For 15 crystals of space group Fm-3m, the Debye temperature, Young's modulus and density were computed with PBE, using VASP. The results are given in the table.

| crystal | elastic Debye temperature (K) | Young's modulus (GPa) | density (g/cm³) |
|---|---|---|---|
| Ca2FeH6 | 622.7 | 106.4 | 2.7 |
| K2NbBiO6 | 551.8 | 223.9 | 5.6 |
| Ba2MgTeO6 | 461.1 | 174.9 | 6.3 |
| Ba2ZrPbO6 | 427.3 | 185.7 | 7.1 |
| Mg7Nb | 404.2 | 74.0 | 2.6 |
| HfTiPb2O6 | 385.3 | 181.9 | 9.2 |
| TaW3 | 335.4 | 317.2 | 18.4 |
| PrMg3 | 313.9 | 66.8 | 3.5 |
| Sr6SnPbO2 | 278.3 | 82.1 | 5.2 |
| CsRbCd2F6 | 273.3 | 61.6 | 5.0 |
| Ta3W | 270.2 | 203.7 | 17.1 |
| Rb2CdHgF6 | 226.8 | 46.2 | 5.2 |
| Cs2AgAsCl6 | 170.6 | 24.8 | 3.7 |
| PrCd3 | 158.4 | 41.1 | 8.0 |
| K2ReBr6 | 115.2 | 13.2 | 4.1 |

- Of all the crystals listed, TaW3 has the highest Young's modulus, at 317.2 GPa. The lowest value belongs to K2ReBr6, at 13.2 GPa.
- Crystals with a higher Debye temperature mostly have a higher Young's modulus as well, though this is a tendency and not a strict rule.
- Compare Ca2FeH6 with TaW3. Although Ca2FeH6 has the higher Debye temperature (622.7 K versus 335.4 K), its Young's modulus of 106.4 GPa is lower than the 317.2 GPa of TaW3.
- CsRbCd2F6 and Ta3W have nearly the same Debye temperature (273.3 K and 270.2 K) but clearly different Young's moduli: 61.6 GPa and 203.7 GPa.